The table below lists 15 films that contain arsenic. For each crystal it gives the surface energy and work function. All values were calculated with r2SCAN in VASP.

```
crystal           crystal structure    film  surface energy (J/m²)  work function (eV)
IrAs2(010)                   P2_1/c   9.1 Å                  1.497               4.982
Cu2AsCl(11-20)                 P3m1   6.6 Å                  0.073               5.363
TaAs(110)                    I4_1md   7.3 Å                  2.011               4.206
Sr2As(100)                   I4/mmm   9.5 Å                  0.403               2.390
Hf4BiAsP2(11-20)              P-6m2   3.7 Å                  1.126               4.529
PtSbAs(001)                   P2_13   9.3 Å                  0.987               5.044
Nb2AsP(010)                    Imm2  11.9 Å                  2.628               4.585
TaAsP(010)                     C2/m   8.3 Å                  1.871               4.694
NbAs2(100)                     C2/m   8.1 Å                  1.497               4.760
LiRh2As(110)                Heusler   8.3 Å                  1.101               4.039
WAs(110)                     I4_1md   7.1 Å                  1.403               4.521
LaAs2(010)                   P2_1/c   6.8 Å                  0.683               4.245
FeAsSe(010)                  P2_1/c   8.7 Å                  1.114               4.712
ZrPd7As2(100)                I4/mmm   8.1 Å                  1.323               4.529
Cu2As(100)                   P4/nmm   3.8 Å                  0.772               5.045
```

Which crystal has the largest work function? The answer is Cu2AsCl(11-20), with 5.363 eV. The smallest work function is found for Sr2As(100), with 2.390 eV. The surface energy and the work function do not follow each other in any clear way. Knowing one does not tell you the other in this table.